**Calculated volume per atom and maximum atomic spin moment for crystals that contain iron**

The volume per atom and maximum atomic spin moment of 13 crystals that contain iron are tabulated below. I obtained them from calculations with PBEsol, carried out in VASP.

| crystal | structure | volume per atom (Å³) | max. spin moment of an atom (μB) |
|---|---|---|---|
| Mn2FeCoNi12 | Pmmm | 10.68 | 3.235 |
| MnFe5 | P-3m1 | 10.76 | 2.098 |
| Mn3Fe3GeSn | P-6m2 | 12.31 | 1.766 |
| MnFePd5Pt | Pmmm | 14.16 | 3.773 |
| Fe3Co2 | I4/mmm | 10.99 | 2.683 |
| MnFe3B2 | Fmm2 | 8.59 | 1.633 |
| MnFe | P4/nmm | 10.70 | 2.129 |
| VFe7B4 | Cmm2 | 8.67 | 1.695 |
| NbFeIr2O8 | Imm2 | 10.38 | 0.893 |
| Fe2Co3Ni2Pt | Fmm2 | 11.23 | 2.603 |
| CrFeNiCu | P4mm | 10.92 | 2.258 |
| LaFe3O6 | P3m1 | 12.23 | 3.963 |
| Fe3ReN | Pm-3m | 10.35 | 1.278 |

Sorting the table by maximum atomic spin moment puts most crystals in a similar order by volume per atom, so a larger maximum atomic spin moment usually means a larger volume per atom. Not every crystal fits. Compared with Mn3Fe3GeSn, Mn2FeCoNi12 has a larger maximum atomic spin moment (3.235 μB versus 1.766 μB) but a smaller volume per atom (10.68 Å³ versus 12.31 Å³). The maximum atomic spin moment ranges from 0.893 μB for NbFeIr2O8 to 3.963 μB for LaFe3O6.